All values of phonon-limited resistivity at 300 K and lattice parameter c in this table come from r2SCAN calculations performed with the unnamed code on 8 crystals of the NiAs type.

| crystal | resistivity from phonons at 300 K (μΩ cm) | c (Å) |
|---|---|---|
| LaH | 49 | 6.83 |
| PdSe | 42 | 5.79 |
| LaS | 40 | 7.36 |
| TaP | 34 | 6.68 |
| WP | 20 | 6.42 |
| PtSb | 18 | 5.52 |
| PdSb | 15 | 5.64 |
| NiSb | 8 | 5.12 |

Across the table, the phonon-limited resistivity at 300 K ranges from 8 μΩ cm for NiSb to 49 μΩ cm for LaH. In most cases, a larger lattice parameter c goes together with a higher phonon-limited resistivity at 300 K. This does not hold for TaP compared with PdSe. With a larger lattice parameter c, 6.68 Å versus 5.79 Å, TaP nonetheless has a lower phonon-limited resistivity at 300 K, 34 μΩ cm versus 42 μΩ cm. Going down the group of the exchanged element, the phonon-limited resistivity at 300 K grows with every step (NiSb 8 μΩ cm, PdSb 15 μΩ cm, PtSb 18 μΩ cm). The 3 crystals that contain antimony have a mean phonon-limited resistivity at 300 K of 14 μΩ cm, compared with 37 μΩ cm for the rest.